## Results for point defects in crystals that contain tungsten: maximum shift of a host atom, density of states near the Fermi level and outward shift of the neighbours

I calculated the maximum shift of a host atom, density of states near the Fermi level and outward shift of the neighbours of 10 point defects in crystals that contain tungsten with r2SCAN, using the unnamed code, and the values are collected below.

| crystal | crystal structure | defect | max. shift of a host atom (Å) | DOS within 0.4 eV of the Fermi level (states/eV per atom) | mean outward shift of neighbours (Å) |
|---|---|---|---|---|---|
| Pt2W | Immm | Pt-on-W antisite, cell of 27 atoms | 0.042 | 0.6 | 0.033 |
| WMoN2 | P3m1 | Mo-on-W antisite, cell of 36 atoms | 0.025 | 0.6 | 0.014 |
| Nb3WSi8 | Immm | Nb vacancy (site 2 of 2), cell of 35 atoms | 0.046 | 0.4 | 0.011 |
| W3Mo5N8 | Cm | W-on-Mo antisite (site 3 of 3), cell of 32 atoms | 0.021 | 0.3 | -0.015 |
| WMo | C2/m | W vacancy (next to 2 Mo and 6 W), cell of 23 atoms | 0.036 | 0.5 | -0.016 |
| W4Mo3 | I4/mmm | W vacancy (next to 4 Mo and 4 W), cell of 34 atoms | 0.025 | 0.5 | -0.021 |
| W2B | I4/mcm | W vacancy, cell of 23 atoms | 0.109 | 0.5 | -0.036 |
| W3MoSi8 | Cmmm | W vacancy (site 2 of 2), cell of 35 atoms | 0.074 | 0.1 | -0.040 |
| RuWN | P4/nmm | Ru vacancy, cell of 23 atoms | 0.665 | 0.6 | -0.111 |
| TaWSe4 | – | Se vacancy (next to 1 Ta and 2 W), sheet, cell of 35 atoms | 0.273 | 0.4 | -0.165 |

Of all entries, the Ru vacancy in RuWN shows the largest maximum shift of a host atom, at 0.665 Å, while the smallest maximum shift of a host atom belongs to the W-on-Mo antisite in W3Mo5N8, at 0.021 Å. Broadly, the maximum shift of a host atom falls as the outward shift of the neighbours rises across the table, though not in every case. Compared with the W-on-Mo antisite in W3Mo5N8, the Pt-on-W antisite in Pt2W has a larger outward shift of the neighbours (0.033 Å against -0.015 Å) and still a maximum shift of a host atom that is larger (0.042 Å against 0.021 Å). The mean maximum shift of a host atom is 0.036 Å for the 5 crystals that contain molybdenum and 0.227 Å for the remaining ones.